# Calculated density, density of states near the Fermi level and maximum atomic spin moment of crystals that contain cobalt

Every value in the table below is a calculated one: VASP was used with PBEsol to obtain the density, density of states near the Fermi level and maximum atomic spin moment of 10 crystals that contain cobalt.

```
crystal,structure,density (g/cm³),DOS within 0.2 eV of the Fermi level (states/eV per atom),max. spin moment of an atom (μB)
Mn2Co,Fmmm,8.8,1.92,1.493
CoCl3,ReO3 type,2.9,1.54,1.765
Co5Ir,C2/m,12.1,1.37,1.753
CoNi2Si,Heusler,8.1,1.24,1.048
Co4NiCu2Ir,P2/m,11.3,1.22,1.716
CoNiCu,Imm2,9.4,1.19,1.645
VCo,CsCl type,7.8,1.09,1.179
YCoAgB2,I-4m2,7.5,0.71,0.409
Y2Co2S3O3,P-4m2,5.0,0.65,0.483
Al5CoNi2CuIr,Pm,7.7,0.37,0.235
```

CoCl3 stands out with the largest maximum atomic spin moment in the table (1.765 μB), while the smallest maximum atomic spin moment belongs to Al5CoNi2CuIr (0.235 μB). If you sort the table by maximum atomic spin moment, you will find that a larger maximum atomic spin moment generally means a higher density of states near the Fermi level. Look at Co5Ir and Mn2Co to see that the rule is not strict: Co5Ir has a larger maximum atomic spin moment (1.753 μB against 1.493 μB), but a lower density of states near the Fermi level (1.37 states/eV per atom against 1.92 states/eV per atom). We see a further exception when CoNiCu is compared with CoNi2Si. Here CoNiCu has the larger maximum atomic spin moment, 1.645 μB against 1.048 μB for CoNi2Si. Its density of states near the Fermi level, however, is lower: 1.19 states/eV per atom for CoNiCu and 1.24 states/eV per atom for CoNi2Si.